# Results for films that contain lead, surface energy and band gap

Calculated here with PBEsol in FLEUR MaX-R8.1: surface energy and band gap of 13 films that contain lead, one row per crystal.

| crystal | crystal structure | film | surface energy (J/m²) | band gap (eV) |
|---|---|---|---|---|
| NaPb3(111) | Cu3Au type | 16.8 Å | 0.42 | 0.0 |
| SnPbTeSe(11-20) | R3m | 8.7 Å | 0.32 | 0.7 |
| PbTe(110) | rock salt | 11.5 Å | 0.43 | 0.2 |
| PbS(001) | rock salt | 11.8 Å | 0.23 | 1.2 |
| Sn2PbS3(11-20) | P-3m1 | 8.2 Å | 0.27 | 0.9 |
| PbBi(110) | P4/mmm | 9.8 Å | 0.42 | 0.0 |
| Pb2TeSe(11-20) | R-3m | 8.9 Å | 0.34 | 0.9 |
| Sc2ZnPb(110) | P4/mmm | 9.8 Å | 1.04 | 0.0 |
| PbSe(001) | rock salt | 9.2 Å | 0.29 | 0.7 |
| Pb2TeS(11-20) | R-3m | 8.7 Å | 0.33 | 1.1 |
| Pb2SeS(110) | P4/mmm | 6.0 Å | 0.18 | 1.4 |
| Pb5TeSe4(100) | C2/m | 12.6 Å | 0.45 | 0.6 |
| AgSnPb(110) | Fmmm | 7.4 Å | 0.62 | 0.0 |

Sorting by band gap roughly reverses the order by surface energy, with a larger band gap usually meaning a lower surface energy. Not every pair follows the tendency. The band gap of Pb5TeSe4(100) is larger than that of NaPb3(111) (0.6 eV versus 0.0 eV), while its surface energy of 0.45 J/m² is higher than the 0.42 J/m² of NaPb3(111). The 4 crystals that contain sulfur have a mean band gap of 1.1 eV, against 0.3 eV for the rest.